# Net spin moment per atom and mean nearest-neighbour distance of films that contain nickel

For 12 films that contain nickel, the net spin moment per atom and mean nearest-neighbour distance were calculated with PBEsol in VASP, and the results are collected below.

| crystal | crystal structure | film | net moment per atom (μB) | mean nearest-neighbour distance (Å) |
|---|---|---|---|---|
| CoNiCu2(110) | Pmmm | 8.1 Å | 0.53 | 2.387 |
| Fe3Ni(010) | Cmmm | 7.8 Å | 2.10 | 2.401 |
| Fe2NiPt3(110) | – | 11 Å, Ni at the surface | 1.26 | 2.575 |
| Ni2Pd(010) | Immm | 5.3 Å | 0.61 | 2.472 |
| Fe2Ni2AsP(11-20) | R-3m | 5.6 Å | 0.48 | 2.205 |
| FeCoNi2(110) | Pmmm | 4.0 Å | 1.44 | 2.373 |
| NiWO4(001) | P2/c | 4.9 Å | 0.33 | 1.824 |
| GaNi6Si(111) | – | 8 Å, Si at the surface | 0.13 | 2.425 |
| Co5Ni(001) | P2/m | 6.0 Å | 1.54 | 2.421 |
| Fe2Ni5(100) | C2/m | 5.0 Å | 1.28 | 2.382 |
| NiPd3(001) | C2/c | 4.4 Å | 0.48 | 2.549 |
| MnNi(110) | CsCl type | 6.1 Å | 2.15 | 2.432 |

Of the crystals in the table, MnNi(110) has the largest net spin moment per atom, at 2.15 μB, while GaNi6Si(111) has the smallest, at 0.13 μB. Knowing the mean nearest-neighbour distance of one of these crystals tells us little about its net spin moment per atom. The comparison of Fe3Ni(010) with GaNi6Si(111) shows that a similar mean nearest-neighbour distance (2.401 Å and 2.425 Å) does not imply a similar net spin moment per atom (2.10 μB and 0.13 μB).